### Gap between filled and empty levels, change in volume per atom, maximum atomic spin moment and distance to the site's neighbours for point defects in crystals that contain silicon: calculated values

The following table holds calculated values of the gap between filled and empty levels, change in volume per atom, maximum atomic spin moment and distance to the site's neighbours for 6 point defects in crystals that contain silicon. The calculations were done with PBEsol in VASP.

```json
[
  {"crystal": "CdSiP2", "crystal structure": "I-42d", "defect": "Fe-doped, cell of 40 atoms", "gap between filled and empty levels (eV)": 0.030, "change in volume (%)": -1.5, "max. spin moment of an atom (μB)": 2.92, "mean distance to neighbours (Å)": 2.32},
  {"crystal": "SiO2", "crystal structure": "Ima2", "defect": "4.17% N", "gap between filled and empty levels (eV)": 0.725, "change in volume (%)": 0.4, "max. spin moment of an atom (μB)": 0.53, "mean distance to neighbours (Å)": 1.70},
  {"crystal": "ZnCdSiO4", "crystal structure": "I2_12_12_1", "defect": "Al-doped, cell of 28 atoms", "gap between filled and empty levels (eV)": 0.000, "change in volume (%)": 1.0, "max. spin moment of an atom (μB)": 0.14, "mean distance to neighbours (Å)": 1.77},
  {"crystal": "Cs2SiAs2", "crystal structure": "Ibam", "defect": "12.5% Sn", "gap between filled and empty levels (eV)": 0.000, "change in volume (%)": 3.2, "max. spin moment of an atom (μB)": 0.24, "mean distance to neighbours (Å)": 2.63},
  {"crystal": "HfSiSn2O8", "crystal structure": "Cmmm", "defect": "P-doped, cell of 24 atoms", "gap between filled and empty levels (eV)": 0.572, "change in volume (%)": 3.9, "max. spin moment of an atom (μB)": 0.36, "mean distance to neighbours (Å)": 2.26},
  {"crystal": "HfSiO4", "crystal structure": "F-43m", "defect": "Ga-doped, cell of 24 atoms", "gap between filled and empty levels (eV)": 0.000, "change in volume (%)": 4.1, "max. spin moment of an atom (μB)": 0.10, "mean distance to neighbours (Å)": 1.81}
]
```

Where the gap between filled and empty levels is larger, the maximum atomic spin moment is mostly larger too. An exception is seen with SiO2 with 4.17% N and Fe-doped CdSiP2: SiO2 with 4.17% N has the larger gap between filled and empty levels (0.725 eV against 0.030 eV), yet its maximum atomic spin moment (0.53 μB) is smaller than that of Fe-doped CdSiP2 (2.92 μB).